### Crystals that contain carbon compared by longitudinal speed of sound, shear modulus and maximum zone-centre phonon frequency without LO shift

What follows is a table of 17 crystals that contain carbon. For each, the longitudinal speed of sound, shear modulus and maximum zone-centre phonon frequency without LO shift come from calculations with PET-OMat-S, carried out in UPET 0.3.1.

| crystal | structure | longitudinal speed of sound (km/s) | shear modulus (GPa) | max. phonon at Γ, no LO shift (cm⁻¹) |
|---|---|---|---|---|
| Sn5C3 | Cm | 4.2 | 33.29 | 507.9 |
| Ta3NbC4 | C2/m | 6.6 | 174.81 | 654.9 |
| Hf2Ti3CN4 | C2/m | 7.1 | 150.30 | 698.1 |
| V5CN4 | I4/m | 9.0 | 143.94 | 739.3 |
| Ti3MoCN | Imm2 | 6.8 | 69.35 | 684.2 |
| TaVC2 | P3m1 | 5.7 | 59.17 | 668.1 |
| Hf2Ti4CN | P-3m1 | 4.9 | 45.98 | 633.1 |
| TaSi5C6 | P31m | 8.7 | 132.08 | 809.0 |
| HfTi4C2N3 | R3m | 8.2 | 163.28 | 671.6 |
| Fe3Co3Pb2C2 | P-4m2 | 4.4 | 64.10 | 647.1 |
| Hf2MoCN2 | Imm2 | 6.1 | 138.56 | 658.5 |
| FeCuBC | Amm2 | 5.9 | 60.28 | 981.5 |
| Tl4C3 | R-3m | 3.1 | 28.13 | 406.4 |
| ZrHf5CN5 | Cm | 6.0 | 146.05 | 613.0 |
| TaMoCN | Pmm2 | 7.4 | 225.57 | 675.1 |
| Ta3NbC4 | Pm-3m | 6.6 | 173.78 | 586.1 |
| Ti2NbCN2 | P3m1 | 8.7 | 149.31 | 628.3 |

The highest longitudinal speed of sound belongs to V5CN4 (9.0 km/s), while Tl4C3 has the lowest (3.1 km/s). The longitudinal speed of sound and the shear modulus are broadly linked, in that crystals with a higher longitudinal speed of sound mostly show a higher shear modulus.

One exception is V5CN4. Its longitudinal speed of sound of 9.0 km/s is higher than the 6.6 km/s of Ta3NbC4 (C2/m), but its shear modulus, at 143.94 GPa, is lower than that of Ta3NbC4 (C2/m), at 174.81 GPa. If we separate the 9 crystals that contain nitrogen from the rest, the mean longitudinal speed of sound comes to 7.1 km/s for that group and 5.7 km/s for the others.